**Crystals that contain calcium: calculated volume per atom and maximum zone-centre phonon frequency without LO shift**

For 9 crystals that contain calcium, the table shows the volume per atom and maximum zone-centre phonon frequency without LO shift. These were obtained from SevenNet-0 calculations in SevenNet. Unlike the other columns, the mean atomic mass comes from the formula alone.

| crystal | structure | mean atomic mass (u) | volume per atom (Å³) | max. phonon at Γ, no LO shift (cm⁻¹) |
|---|---|---|---|---|
| Ca2AsH3O6 | P-62m | 21 | 11.251 | 3758.8 |
| CaHf2PbO6 | Pmm2 | 70 | 14.293 | 788.6 |
| CaTiTeO2 | P3m1 | 50 | 16.929 | 529.4 |
| Ba3CaNb2O9 | P6_3/mmc | 52 | 16.258 | 804.8 |
| CaLi5 | P6/mmm | 12 | 23.800 | 314.5 |
| BaCaHf2O6 | I-42m | 63 | 13.960 | 780.8 |
| NaCa2LaTi4O12 | P-42m | 31 | 11.659 | 785.3 |
| Ba2CaMoO6 | Fm-3m | 51 | 15.364 | 776.5 |
| SrCaCu2Bi4 | P4mm | 136 | 27.620 | 142.2 |

The volume per atom and the maximum zone-centre phonon frequency without LO shift tend to move in opposite directions. Where the volume per atom is larger, the maximum zone-centre phonon frequency without LO shift is mostly lower. Ba3CaNb2O9 does not fit the pattern when set beside BaCaHf2O6. Its volume per atom is larger (16.258 Å³ against 13.960 Å³). Its maximum zone-centre phonon frequency without LO shift is higher (804.8 cm⁻¹ against 780.8 cm⁻¹). The maximum zone-centre phonon frequency without LO shift ranges from 142.2 cm⁻¹ for SrCaCu2Bi4 to 3758.8 cm⁻¹ for Ca2AsH3O6.

A calculated crystal is not necessarily one that can be made. These calculations do not decide this. Some of the crystals here are known only on paper.